Exercise: comparing density, Poisson's ratio and elastic constant C11 across crystals that contain cadmium

Here we look at 10 crystals that contain cadmium. Their density, Poisson's ratio and elastic constant C11 were calculated with PET-OMAD-S, using UPET, and are collected in the table.

| crystal | structure | density (g/cm³) | Poisson's ratio | C11 (GPa) |
|---|---|---|---|---|
| MgCdSe2 | R-3m | 5.73 | 0.282 | 110 |
| Cd3SnTe4 | P4/mmm | 7.20 | 0.303 | 76 |
| RbCdCl3 | cubic perovskite | 3.65 | 0.312 | 66 |
| Al2CdPt | P-3m1 | 7.30 | 0.333 | 98 |
| MgAl4CdS8 | F-43m | 3.13 | 0.338 | 101 |
| CdTe | wurtzite | 5.82 | 0.354 | 58 |
| Cd3HgSe4 | P-43m | 6.26 | 0.368 | 62 |
| HgCdTe2 | R3m | 6.85 | 0.376 | 58 |
| MgCdSe2 | P3m1 | 4.50 | 0.378 | 65 |
| CdAg | CsCl type | 10.10 | 0.415 | 90 |

Looking down the density column, the largest value belongs to CdAg (10.10 g/cm³) and the smallest to MgAl4CdS8 (3.13 g/cm³). In this table, the Poisson's ratio and the density show no clear relation. Compare Al2CdPt with MgAl4CdS8. Their Poisson's ratios are almost equal, 0.333 and 0.338, while their densities differ clearly: 7.30 g/cm³ against 3.13 g/cm³.